The Debye temperature, product of resistivity and mean free path and density of crystals of space group I4/mmm that contain carbon as calculated

Here we gather the calculated Debye temperature, product of resistivity and mean free path and density of 9 crystals of space group I4/mmm that contain carbon. Every value was obtained with PBEsol using VASP.

| crystal | elastic Debye temperature (K) | resistivity × mean free path (×10⁻¹⁶ Ω m²) | density (g/cm³) |
|---|---|---|---|
| ZrV2C3 | 823.6 | 8.71 | 6.223 |
| LuNi2B2C | 463.1 | 9.69 | 8.784 |
| Zr2HfCN2 | 635.7 | 9.93 | 9.281 |
| Zr3CN2 | 707.6 | 10.19 | 7.157 |
| YNi2B2C | 538.3 | 10.33 | 6.290 |
| Ti3C2N | 974.0 | 11.54 | 5.187 |
| Zr3C2N | 728.5 | 13.86 | 6.932 |
| HfTi2C3 | 716.0 | 32.10 | 7.978 |
| Zr2HfC3 | 635.2 | 33.46 | 8.745 |

On the whole, the Debye temperature and the density move in opposite directions: where the Debye temperature is higher, the density is mostly lower, with some exceptions. HfTi2C3 and YNi2B2C run against this tendency. HfTi2C3 has the higher Debye temperature (716.0 K against 538.3 K), while its density of 7.978 g/cm³ is higher than the 6.290 g/cm³ of YNi2B2C. Grouping the table in two, the 3 crystals that contain hafnium reach a mean density of 8.668 g/cm³, and the other crystals one of 6.762 g/cm³.